Below, formation energy, bulk modulus and lattice parameter a for 11 crystals of space group P1 that contain oxygen. All of it was calculated in SevenNet 0.13.0 at the SevenNet-0 level.

| crystal | formation energy (eV/atom) | bulk modulus (GPa) | a (Å) |
|---|---|---|---|
| Ba3SrIn4O10 | −2.106 | 93 | 6.028 |
| Na6Li2HfO6 | −1.883 | 61 | 5.918 |
| KNaGa2O4 | −1.753 | 114 | 6.162 |
| MgZn2CdO4 | −1.614 | 106 | 6.689 |
| ScAlGa4In2O12 | −2.160 | 139 | 6.371 |
| ScGa2InO6 | −2.150 | 130 | 6.490 |
| Sc2AlGa4InO12 | −2.369 | 141 | 6.396 |
| Li8SeS3O16 | −1.821 | 37 | 5.082 |
| ScAlGa6O12 | −2.198 | 149 | 6.205 |
| Y2TaNbO8 | −3.112 | 151 | 5.245 |
| Hf2TiNbO8 | −3.144 | 154 | 5.037 |

A higher bulk modulus usually comes with a lower formation energy here, with some exceptions. KNaGa2O4 breaks this: its bulk modulus is higher than that of Ba3SrIn4O10, 114 GPa against 93 GPa, yet its formation energy is higher, −1.753 eV/atom against −2.106 eV/atom.

MgZn2CdO4 and Na6Li2HfO6 likewise go against the tendency. Although MgZn2CdO4 has a higher bulk modulus than Na6Li2HfO6 (106 GPa and 61 GPa), the formation energy of MgZn2CdO4 is higher (−1.614 eV/atom and −1.883 eV/atom). Hf2TiNbO8 has the highest bulk modulus in the table, 154 GPa, while Li8SeS3O16 has the lowest, 37 GPa. ScAlGa6O12 and Y2TaNbO8 match in bulk modulus, 149 GPa to 151 GPa, yet differ clearly in formation energy, −2.198 eV/atom to −3.112 eV/atom. For the 4 crystals that contain scandium, the mean bulk modulus comes to 140 GPa. The others average 102 GPa.